This table summarizes band gap, ionisation energy and electron affinity of 9 films with (110) faces, as computed at the PBE level with SIESTA 5.4.2. The structures used here come from relaxations with PBEsol.

```
crystal           crystal structure                    film  band gap (eV)  ionisation energy (eV)  electron affinity (eV)
Mg2ZnSnO4(110)                 I4mm                  10.9 Å           1.74                   4.330                     2.6
Mg3ZnO4(110)                 P4/mmm                   6.3 Å           2.62                   4.607                     2.0
Al5P3N2(110)                      –  10 Å, N at the surface           0.26                   4.706                     4.4
Ti2SnBrN3(110)               P4/mmm                   4.3 Å           0.38                   4.952                     4.6
AlP(110)                          –  10 Å, P at the surface           0.95                   5.560                     4.6
GaN(110)                zinc blende                  15.9 Å           1.66                   5.634                     4.0
Na3Li3I2Cl4(110)               P2/m                   3.5 Å           4.01                   6.123                     2.1
BN(110)                 zinc blende                   7.6 Å           2.45                   6.608                     4.2
Cs2NiF6(110)                  Fm-3m                   6.2 Å           1.72                   7.114                     5.4
```

A larger band gap mostly goes with a smaller electron affinity, though not in every case. An exception is Cs2NiF6(110), whose band gap of 1.72 eV exceeds that of Al5P3N2(110) (0.26 eV), yet whose electron affinity (5.4 eV) is larger than that of Al5P3N2(110) (4.4 eV). Band gaps range from 0.26 eV for Al5P3N2(110) to 4.01 eV for Na3Li3I2Cl4(110).